**Table of calculated elastic constant C12, density and formation energy for crystals that contain silicon**

For 7 crystals that contain silicon, the elastic constant C12, density and formation energy given in the table were obtained from MACE-MPA-0+D3(BJ) calculations performed with MACE.

| crystal | structure | C12 (GPa) | density (g/cm³) | formation energy (eV/atom) |
|---|---|---|---|---|
| SnSiO4 | F-43m | 95.2 | 2.561 | -2.11 |
| SiPbCl6 | P312 | 18.5 | 3.036 | -1.24 |
| CuSiPS | R3m | 72.7 | 3.716 | -0.38 |
| TiNiSi | half-Heusler | 118.3 | 5.363 | -0.74 |
| ZrHfTiSiO8 | I-4m2 | 82.8 | 5.588 | -3.37 |
| La2Si2O7 | Fd-3m | 143.2 | 5.976 | -3.14 |
| Ti2Pt2SiGe | R3m | 147.3 | 9.535 | -0.89 |

The elastic constant C12 ranges from 18.5 GPa for SiPbCl6 to 147.3 GPa for Ti2Pt2SiGe. Across the table, the density generally follows the elastic constant C12: where the elastic constant C12 is higher, the density is usually higher too. This trend does not hold for every pair, however. Of SnSiO4 and CuSiPS, SnSiO4 has the higher elastic constant C12 (95.2 GPa against 72.7 GPa), yet its density (2.561 g/cm³) is lower than that of CuSiPS (3.716 g/cm³).